Volume per atom and density of crystals of three elements

We calculated volume per atom and density for 11 crystals of three elements with r2SCAN, using VASP, and put the results in the table below. The mean atomic mass follows directly from the chemical formula, so no calculation was needed for it.

```
crystal            volume per atom (Å³)  density (g/cm³)  mean atomic mass (u)
BaPd2Bi2 (P4/mmm)                 27.80             9.18                 153.6
Cd3PbTe4 (R3m)                    38.05             5.75                 131.9
PdPtSn8 (C222)                    24.11             8.62                 125.1
Ge2SnPb (P-4m2)                   30.40             6.43                 117.8
V2Ni5Pd5 (Pmmm)                   12.73            10.08                  77.3
CdHgP4 (F222)                     22.50             5.37                  72.8
TaNb4P5 (P-6m2)                   15.95             7.37                  70.7
Y3InN4 (R-3m)                     14.14             6.43                  54.7
WMoO5 (Amm2)                      13.18             6.48                  51.4
MgZn2S3 (Imm2)                    20.53             3.39                  41.9
Cr8BC3 (P422)                      8.92             7.18                  38.6
```

In most cases, a crystal with a higher mean atomic mass also has a larger volume per atom. One exception is V2Ni5Pd5 against MgZn2S3: V2Ni5Pd5 has the higher mean atomic mass (77.3 u versus 41.9 u), but its volume per atom is smaller, 12.73 Å³ versus 20.53 Å³. The range of volume per atom runs from 8.92 Å³ for Cr8BC3 up to 38.05 Å³ for Cd3PbTe4.